Table of maximum zone-centre phonon frequency without LO shift, bulk modulus, volume per atom and shear modulus for crystals of space group P-6m2

This entry lists 8 crystals of space group P-6m2 together with their maximum zone-centre phonon frequency without LO shift, bulk modulus, volume per atom and shear modulus, which I obtained from SevenNet-0 calculations in SevenNet 0.13.0.

| crystal | max. phonon at Γ, no LO shift (cm⁻¹) | bulk modulus (GPa) | volume per atom (Å³) | shear modulus (GPa) |
|---|---|---|---|---|
| Na6BiSb | 153.49 | 16.92 | 30.92 | 6.10 |
| Na6BiAs | 175.22 | 17.12 | 28.89 | 5.86 |
| Na6BiP | 188.67 | 18.40 | 27.85 | 6.57 |
| Na3BrCl2 | 209.18 | 21.26 | 24.76 | 9.48 |
| Ta2SeC | 360.82 | 248.17 | 14.89 | 78.32 |
| YCo4Ni | 277.28 | 147.62 | 13.83 | 50.68 |
| Zn5Co3Ru2 | 291.21 | 108.88 | 13.38 | 18.73 |
| CoNi2Pd | 297.17 | 195.24 | 12.17 | 61.14 |

I see the bulk modulus and the maximum zone-centre phonon frequency without LO shift rising together in most cases: a crystal with a higher bulk modulus usually has a higher maximum zone-centre phonon frequency without LO shift. YCo4Ni does not fit this: its bulk modulus is higher than that of Zn5Co3Ru2 (147.62 GPa against 108.88 GPa), yet its maximum zone-centre phonon frequency without LO shift is lower (277.28 cm⁻¹ against 291.21 cm⁻¹). In the series Na6BiP 18.40 GPa, Na6BiAs 17.12 GPa, Na6BiSb 16.92 GPa, where only one element changes down its group, the bulk modulus decreases every time.